Calculated volume per atom, formation energy and density of crystals of three elements

For 12 crystals of three elements we collect here the volume per atom, formation energy and density, obtained from calculations with PBE in CP2K. Only the mean atomic mass is not a calculated quantity here. It is determined by the chemical formula.

| crystal | volume per atom (Å³) | formation energy (eV/atom) | mean atomic mass (u) | density (g/cm³) |
|---|---|---|---|---|
| W2MoSe9 (Cmmm) | 32.8 | 0.143 | 97.9 | 4.9 |
| LiCd2Ru (Heusler) | 17.3 | 0.090 | 83.2 | 8.0 |
| VSiC2 (R3m) | 11.0 | 0.065 | 25.8 | 3.9 |
| Zr3Ta3Sn2 (Pmm2) | 20.7 | -0.078 | 131.7 | 10.6 |
| Ti2SiGe3 (C222_1) | 15.8 | -0.420 | 57.0 | 6.0 |
| Pb2TeS (C2/m) | 31.2 | -0.446 | 143.5 | 7.6 |
| Ti3Sn3N8 (P-6) | 15.7 | -0.447 | 43.7 | 4.6 |
| AlBiSe3 (R3c) | 26.0 | -0.495 | 94.6 | 6.0 |
| InAuO2 (P6_3/mmc) | 15.6 | -0.936 | 85.9 | 9.2 |
| HfTa5N6 (P-6m2) | 10.8 | -1.258 | 97.3 | 15.0 |
| Ti2CN (Cm) | 9.8 | -1.391 | 30.4 | 5.1 |
| Al2Ge2O7 (C2/c) | 11.9 | -2.178 | 28.3 | 3.9 |

The volume per atom spans a range from 9.8 Å³ for Ti2CN to 32.8 Å³ for W2MoSe9. On the whole, the mean atomic mass is higher in crystals whose volume per atom is larger, although not in every case.

A counterexample is provided by Ti2SiGe3 and HfTa5N6. With a volume per atom of 15.8 Å³, Ti2SiGe3 lies above HfTa5N6 at 10.8 Å³, but its mean atomic mass, at 57.0 u, is lower than the 97.3 u found for HfTa5N6. For VSiC2 and Ti2CN, the volume per atom values are 11.0 Å³ and 9.8 Å³, respectively, so VSiC2 has the larger volume per atom. Its mean atomic mass of 25.8 u is nevertheless lower than the 30.4 u of Ti2CN, which again goes against the tendency. If we separate out the 3 crystals that contain nitrogen, their mean volume per atom comes to 12.1 Å³, while the rest average 20.3 Å³.